Listed below are 10 crystals that contain zirconium together with their mean nearest-neighbour distance and density of states near the Fermi level, as obtained from calculations with PBEsol in SIESTA.

| crystal | mean nearest-neighbour distance (Å) | DOS within 0.2 eV of the Fermi level (states/eV per atom) |
|---|---|---|
| ZrCuGe2 (P4/nmm) | 2.6018 | 0.42 |
| ZrTaNbSi6 (P2) | 2.5929 | 0.22 |
| ZrHfNbN3 (I4mm) | 2.2029 | 0.37 |
| ZrClF (P6_3/mmc) | 2.2231 | 0.97 |
| ZrZnP (P-62m) | 2.5278 | 0.57 |
| ZrNbPb2O6 (P4/mmm) | 2.2010 | 0.32 |
| Zr2TiNbN2 (Amm2) | 2.1390 | 0.46 |
| Zr2Pd (I4/mmm) | 2.8702 | 0.69 |
| Zr3WN4 (Pm-3m) | 2.2483 | 0.46 |
| ZrC (P6_3/mmc) | 2.2303 | 0.10 |

No clear relation between mean nearest-neighbour distance and density of states near the Fermi level can be seen in this table. The crystals Zr3WN4 and ZrC have nearly the same mean nearest-neighbour distance (2.2483 Å and 2.2303 Å) but clearly different values of density of states near the Fermi level (0.46 states/eV per atom and 0.10 states/eV per atom).

Not all of these crystals need exist in practice. Calculations of this kind cannot show whether they can be made, and some exist only on paper.